Films that contain fluorine and their electron affinity and band gap

Here we compare 13 films that contain fluorine. For each, the table gives the electron affinity and band gap. These were calculated with PBE0@PBE, using GPAW 26.7.0. The atomic positions and cells had already been relaxed with PBE.

| crystal | crystal structure | film | electron affinity (eV) | band gap (eV) |
|---|---|---|---|---|
| KF(001) | rock salt | 10.8 Å | 0.404 | 7.8 |
| SrCa2H2F4(110) | – | 10 Å, H at the surface | 0.721 | 6.3 |
| Sr2ClF3(11-20) | R3m | 6.3 Å | 0.831 | 6.9 |
| NaYF4(11-20) | R-3m | 3.9 Å | 1.104 | 9.4 |
| Cs2GeF6(110) | Fm-3m | 6.5 Å | 1.226 | 9.0 |
| CaF2(010) | – | 8 Å, F at the surface | 1.460 | 8.7 |
| Ca2PbF6(10-10) | P-3m1 | 10.4 Å | 1.516 | 6.8 |
| NaHClF(11-20) | R3m | 4.1 Å | 1.541 | 7.4 |
| SnF2(001) | P4_12_12 | 15.0 Å | 2.171 | 4.7 |
| Ca2ClF3(010) | – | 8 Å, Cl at the surface | 2.363 | 5.9 |
| CaCdF4(100) | Pmmn | 7.8 Å | 2.517 | 6.7 |
| YTeF(100) | P4/nmm | 12.2 Å | 2.914 | 2.4 |
| CdF2(111) | fluorite | 15.9 Å | 4.574 | 5.8 |

The electron affinity and the band gap tend to move in opposite directions. A larger electron affinity mostly comes with a smaller band gap. One exception is CaF2(010) against SrCa2H2F4(110). CaF2(010) has the larger electron affinity (1.460 eV against 0.721 eV). Yet its band gap is larger: 8.7 eV against 6.3 eV. The electron affinity is largest for CdF2(111) (4.574 eV). It is smallest for KF(001) (0.404 eV).